The following table presents calculated values of the effective electron mass and minimum direct gap for 7 crystals that contain oxygen. The calculations were performed in VASP 6.6.1 with TPSS. The crystal structures used in these calculations had previously been relaxed with r2SCAN.

\begin{tabular}{lrr}
\hline
crystal & electron mass (mₑ) & minimum direct gap (eV) \\
\hline
YGaO3 (C2/m) & 0.39 & 3.599 \\
Y2O3 (P-42\_1c) & 0.51 & 3.804 \\
ZrHfO4 (I4\_1/a) & 0.85 & 4.497 \\
ScGe3H3O6 (R3m) & 0.86 & 2.401 \\
HfAl2PbO6 (R32) & 0.87 & 3.238 \\
TiSnO3 (I4/m) & 1.05 & 1.287 \\
ZrAl2PbO6 (R32) & 1.34 & 2.810 \\
\hline
\end{tabular}

- In most cases, a larger effective electron mass is accompanied by a smaller minimum direct gap.
- The tendency does not hold for ZrHfO4 and YGaO3. The effective electron mass is 0.85 mₑ for ZrHfO4 and 0.39 mₑ for YGaO3, but the minimum direct gap of ZrHfO4, 4.497 eV, is larger than the 3.599 eV of YGaO3.
- A similar effective electron mass, 0.85 mₑ for ZrHfO4 and 0.86 mₑ for ScGe3H3O6, does not imply a similar minimum direct gap: the values are 4.497 eV and 2.401 eV.
- The largest effective electron mass in the table belongs to ZrAl2PbO6, at 1.34 mₑ, while the smallest is that of YGaO3, at 0.39 mₑ.